Crystals of space group P-3m1 and their volume per atom, density and lattice parameter c

For 8 crystals of space group P-3m1, we calculated the volume per atom, density and lattice parameter c with PBE+U as implemented in VASP 6.6.1.

| crystal | volume per atom (Å³) | density (g/cm³) | c (Å) |
|---|---|---|---|
| Sn3Te2S | 29.93 | 5.949 | 10.723 |
| Pb3Te2S | 32.26 | 7.796 | 11.040 |
| Eu3Te2S | 33.31 | 6.175 | 11.209 |
| AlGaCu2O4 | 10.80 | 5.533 | 11.435 |
| ScAlCu2O4 | 11.65 | 4.684 | 11.441 |
| ScGaCu2O4 | 12.25 | 5.181 | 11.482 |
| GaInCu2O4 | 12.81 | 6.087 | 11.638 |
| ScAlIn2O4 | 13.49 | 5.625 | 13.271 |

In most cases, the crystals with the larger volume per atom also have the higher density. The tendency does not hold for Sn3Te2S and GaInCu2O4. Although Sn3Te2S has a larger volume per atom, 29.93 Å³ compared with 12.81 Å³, its density of 5.949 g/cm³ is lower than the 6.087 g/cm³ of GaInCu2O4. The relation used here is density = mean atomic mass / volume per atom. With u and Å³ as units, the result times 1.6605 is the density in g/cm³.

Not all crystals considered here are necessarily possible to make. Some exist only on paper, and calculations of this kind do not decide the question.